We calculated the lattice parameter b and mean nearest-neighbour distance of 16 crystals of space group P2/m that contain sulfur with PBE+D3(BJ), using GPAW 26.7.0. The results are given in the table.

```
crystal    b (Å)  mean nearest-neighbour distance (Å)
Sb4Se3S3   3.940                               2.7347
HfSnSe2S2  3.693                               2.6115
ZrSeS      3.682                               2.5970
ZrSnS4     3.637                               2.5540
ZrHfS4     3.620                               2.5428
ZrHf2TiS8  3.558                               2.4977
TiPtSe2S2  3.546                               2.4579
Zr3VS8     3.538                               2.4868
TiSnS4     3.522                               2.4670
GeSeS      3.504                               2.4731
NbPtS4     3.495                               2.4248
TaIrS4     3.473                               2.4049
NbGaS4     3.422                               2.4194
TaNb3S8    3.324                               2.4645
Ti3VS8     3.313                               2.3888
WMoS4      3.145                               2.4179
```

The largest lattice parameter b in the table is that of Sb4Se3S3, 3.940 Å. The smallest is that of WMoS4, 3.145 Å. Where the lattice parameter b is larger, the mean nearest-neighbour distance is usually larger too. An exception is TiPtSe2S2. Its lattice parameter b is larger than that of GeSeS (3.546 Å against 3.504 Å), but its mean nearest-neighbour distance is smaller: 2.4579 Å against 2.4731 Å. Crystals that contain selenium (5 of them) have a mean lattice parameter b of 3.673 Å, compared with 3.459 Å for the others.